**Formation energy and density of states near the Fermi level: results for crystals that contain sulfur**

The table below lists formation energy and density of states near the Fermi level for 14 crystals that contain sulfur, calculated with r2SCAN in GPAW 26.7.0. The mean atomic mass column is derived from the formula and was not calculated.

```
crystal,formation energy (eV/atom),mean atomic mass (u),DOS within 0.2 eV of the Fermi level (states/eV per atom)
Zn3Sn2Se4S (Cm),-0.46,78,0.07
Ag8S (Immm),0.14,99,0.16
Ag8S (F-43m),0.25,99,0.16
InS (CsCl type),-0.26,73,0.23
Cu4AgS4 (P-3m1),-0.25,54,0.24
GaIn2S3 (Immm),-0.53,66,0.27
ScNbCS (R3m),-1.27,45,0.27
Mg3Ag2P2S (P4/mmm),-0.57,48,0.34
Ta2S5 (I4/mmm),-0.66,75,0.41
Nb5S4 (I4/m),-1.05,66,0.50
TaNbS5 (Pm),-0.78,62,0.54
Fe2S3 (R-3c),-0.37,42,0.55
BeCuS2 (P-4m2),-0.71,34,0.56
KS (rock salt),-0.43,36,3.60
```

Of all entries, KS shows the highest density of states near the Fermi level and Zn3Sn2Se4S the lowest: 3.60 states/eV per atom against 0.07 states/eV per atom. Density of states near the Fermi level generally runs against mean atomic mass: crystals whose mean atomic mass is higher mostly have a lower density of states near the Fermi level. The tendency does not hold for Ta2S5 and Cu4AgS4. With mean atomic mass values of 75 u and 54 u, the density of states near the Fermi level of Ta2S5 is higher: 0.41 states/eV per atom against 0.24 states/eV per atom.